# Crystals that contain palladium: densities

For 10 crystals that contain palladium, the densities were calculated with PBE using VASP 6.6.1, and the results are collected in the table below. Unlike the other columns, the mean atomic mass was not calculated. It is fixed by the formula of each crystal.

```
crystal	structure	mean atomic mass (u)	density (g/cm³)
K3Pd	P6_3/mmc	55.9	2.2
Na2Pd2O3	P-3m1	43.8	4.3
Sc3PdRu	Pm-3m	68.5	4.8
TiPdSe4	P-6m2	78.4	5.6
NbPdSe3	cubic perovskite	87.2	6.4
Zr3PdSe4	P-6m2	87.0	7.1
Pd3PtSe4	P4_2/m	103.8	8.4
PdC	Cmcm	59.2	8.7
HfPdSe2	P4/mmm	110.7	9.0
AgPd2	R-3m	106.9	11.1
```

Crystals with a higher mean atomic mass tend to have a higher density as well, although the trend is not perfect. NbPdSe3 and PdC go against this tendency. The mean atomic mass is higher for NbPdSe3 (87.2 u) than for PdC (59.2 u), whereas the density of NbPdSe3, 6.4 g/cm³, is lower than that of PdC, 8.7 g/cm³.

NbPdSe3 is less dense than PdC even though its atoms are heavier. The reason is its larger volume per atom, 22.5 Å³ against 11.3 Å³, since density is simply mean atomic mass divided by volume per atom. At the top of the range for density is AgPd2, with 11.1 g/cm³. At the bottom is K3Pd, with 2.2 g/cm³.